The table below lists volume per atom and bulk modulus for 12 crystals that contain nitrogen. All values were calculated at the PBEsol level with VASP.

```
crystal       structure  volume per atom (Å³)  bulk modulus (GPa)
Al10GaInN12        C2/m                 8.770               250.1
TiMoN2             Pmm2                 9.610               339.6
Ta4CN3            Pm-3m                10.617               356.1
Zr2Hf3N5         I4/mmm                11.513               282.8
CaMg2C3N6          C2/m                11.868                92.7
TaN            wurtzite                12.803               266.1
AlGa5As2N4         P3m1                14.562               115.2
Mg3GaN            Pm-3m                15.436                78.5
Al2GaP2N           P3m1                16.863               103.2
GaInAsN          Pmc2_1                18.484                95.5
SbNO         I2_12_12_1                19.908                20.7
Au4BrN            P-43m                22.054                78.0
```

Ta4CN3 has the highest bulk modulus in this set (356.1 GPa). The lowest value is that of SbNO (20.7 GPa). In general, the volume per atom is smaller where the bulk modulus is higher. The relation is a tendency, not a rule.

Ta4CN3 and Al10GaInN12 do not follow this tendency. Ta4CN3 has the higher bulk modulus (356.1 GPa against 250.1 GPa), but its volume per atom (10.617 Å³) is larger than that of Al10GaInN12 (8.770 Å³). Mg3GaN and Au4BrN have nearly the same bulk modulus (78.5 GPa and 78.0 GPa) but clearly different volumes per atom (15.436 Å³ and 22.054 Å³).